# Formation energy, effective electron mass and minimum direct gap across crystals of space group Imma

We run PBEsol calculations in VASP 6.6.1 on 17 crystals of space group Imma and collect their formation energy, effective electron mass and minimum direct gap in the table below. Unlike the other columns, the mean atomic mass follows from the formula rather than from the calculations.

```
crystal	formation energy (eV/atom)	electron mass (mₑ)	minimum direct gap (eV)	mean atomic mass (u)
SiO2	-2.8772	0.618	5.49	20.0
LaAlO3	-3.4545	0.628	3.78	42.8
LaYHf2O7	-3.6875	0.663	3.71	63.3
KNbWO6	-2.4692	0.768	3.03	45.8
LuYZr2O7	-3.5865	0.610	2.50	50.8
LuScZr2O7	-3.4714	0.595	2.01	46.8
SrSnO3	-2.3486	0.345	1.92	50.9
Si2GeN4	-0.7768	0.322	1.84	26.4
GaBiO3	-1.5776	0.282	1.79	65.3
LaVN2F2	-2.1344	1.738	1.35	42.6
Hf2SiN4	-1.3499	0.342	1.29	63.0
YAlS3	-1.5002	0.815	1.16	42.4
BaTi2SnO7	-2.6391	0.430	1.12	42.2
LuZr2AlO7	-3.1237	0.410	1.07	45.1
Zr2SiN4	-1.2461	0.362	0.95	38.1
Sc2AlInN4	-1.2228	0.379	0.94	36.0
ZrSnS4	-0.9333	0.291	0.34	56.4
```

SiO2 has the largest minimum direct gap in the table, 5.49 eV, and ZrSnS4 has the smallest, 0.34 eV. When the formation energy goes up, the minimum direct gap mostly goes down. Not every pair follows it. Si2GeN4 has a formation energy of -0.7768 eV/atom and LuZr2AlO7 one of -3.1237 eV/atom, but the minimum direct gap of Si2GeN4 is 1.84 eV, which is larger than the 1.07 eV of LuZr2AlO7. SiO2 and LuYZr2O7 break the pattern too: SiO2 has the higher formation energy (-2.8772 eV/atom against -3.5865 eV/atom), yet its minimum direct gap is larger, 5.49 eV against 2.50 eV. We get a mean minimum direct gap of 2.64 eV for the 10 crystals that contain oxygen and 1.12 eV for all the others.